Table: elastic constant C13, elastic constant C11 and Young's modulus for crystals of space group P6/mmm

All values below come from PBE calculations in GPAW 26.7.0 and give the elastic constant C13, elastic constant C11 and Young's modulus of 10 crystals of space group P6/mmm.

| crystal | C13 (GPa) | C11 (GPa) | Young's modulus (GPa) |
|---|---|---|---|
| Li2La | 10.96 | 34.5 | 29.1 |
| Li2Ag | 16.33 | 50.0 | 35.8 |
| BaSi2 | 28.40 | 62.9 | 50.7 |
| WSe3 | 17.72 | 117.2 | 75.3 |
| YGa2 | 42.93 | 168.1 | 122.4 |
| ZrBe5 | 54.98 | 240.2 | 255.1 |
| HfBe5 | 55.40 | 256.5 | 268.8 |
| HfB2 | 126.83 | 595.9 | 550.4 |
| VB2 | 127.99 | 676.6 | 559.3 |
| TiB2 | 103.03 | 653.8 | 579.1 |

Of all entries, VB2 has the highest elastic constant C13, 127.99 GPa, and Li2La the lowest, 10.96 GPa. Sorting by elastic constant C11 roughly sorts by elastic constant C13 too: the higher the elastic constant C11, the higher the elastic constant C13, on the whole. Exceptions exist, among them WSe3 and BaSi2. The elastic constant C11 of WSe3 is higher (117.2 GPa versus 62.9 GPa), while its elastic constant C13 is lower (17.72 GPa versus 28.40 GPa). The mean elastic constant C13 is 119.28 GPa for the 3 crystals that contain boron and 32.39 GPa for all others.